# Calculated minimum direct gap and effective hole mass for crystals that contain titanium

Calculated quantities: minimum direct gap and effective hole mass. Set: 9 crystals that contain titanium. Method: r2SCAN. Program: VASP. Atomic positions and cell parameters were taken from a preceding PBE relaxation. The mean atomic mass is not a calculated result. It follows directly from the chemical formula.

| crystal | structure | minimum direct gap (eV) | hole mass (mₑ) | mean atomic mass (u) |
|---|---|---|---|---|
| TiSnPb2O6 | I4mm | 2.57 | 0.735 | 68 |
| HfTiO4 | P-42_1m | 2.81 | 2.376 | 48 |
| ZrTiSn2O6 | P4mm | 2.73 | 0.546 | 47 |
| Sr2TiSnO6 | Amm2 | 3.71 | 1.194 | 44 |
| Sr3Ti2O7 | I4/mmm | 2.56 | 1.422 | 39 |
| Li2TiWO6 | Pmm2 | 2.26 | 1.574 | 34 |
| BaTiAl2O6 | P4/mmm | 0.97 | 1.818 | 34 |
| KScTi2O6 | Amm2 | 3.49 | 1.690 | 28 |
| Mg2TiSiO6 | R3 | 3.88 | 1.657 | 22 |

In this set of crystals, mean atomic mass shows no clear dependence on minimum direct gap.